**Density, longitudinal speed of sound, shear modulus and Debye temperature computed for crystals of four elements**

We calculated the density, longitudinal speed of sound, shear modulus and Debye temperature of 10 crystals of four elements with PBEsol, using VASP. The results are listed below.

| crystal | structure | density (g/cm³) | longitudinal speed of sound (km/s) | shear modulus (GPa) | elastic Debye temperature (K) |
|---|---|---|---|---|---|
| Mg2SiGeO6 | R3 | 4.381 | 8.78 | 111.64 | 793.8 |
| AlIn3Sb2P2 | Amm2 | 4.953 | 4.28 | 26.21 | 250.7 |
| NaAsTeSe | R3m | 5.008 | 3.71 | 22.41 | 238.6 |
| MgZn2BeTe4 | P3m1 | 5.047 | 3.86 | 20.80 | 223.3 |
| Sr6BiSbN2 | Fm-3m | 5.343 | 4.39 | 40.61 | 299.5 |
| Zn2Cd2TeSe3 | P3m1 | 5.604 | 3.75 | 18.98 | 206.0 |
| TiCd2SnO6 | R3 | 6.508 | 5.75 | 47.05 | 389.0 |
| HfTiCd2O6 | R3 | 7.649 | 6.04 | 75.12 | 457.7 |
| ZnCdW2O8 | P2 | 7.907 | 4.97 | 42.30 | 340.8 |
| Al4NiIr2Ru | Pmmm | 10.461 | 6.07 | 122.94 | 483.6 |

Crystals with a higher Debye temperature mostly have a higher longitudinal speed of sound as well. NaAsTeSe and MgZn2BeTe4 run counter to this tendency. The Debye temperature of NaAsTeSe (238.6 K) exceeds that of MgZn2BeTe4 (223.3 K), whereas the longitudinal speed of sound of NaAsTeSe (3.71 km/s) is lower than that of MgZn2BeTe4 (3.86 km/s). The 4 crystals that contain oxygen have a mean longitudinal speed of sound of 6.38 km/s, the others a mean of 4.34 km/s.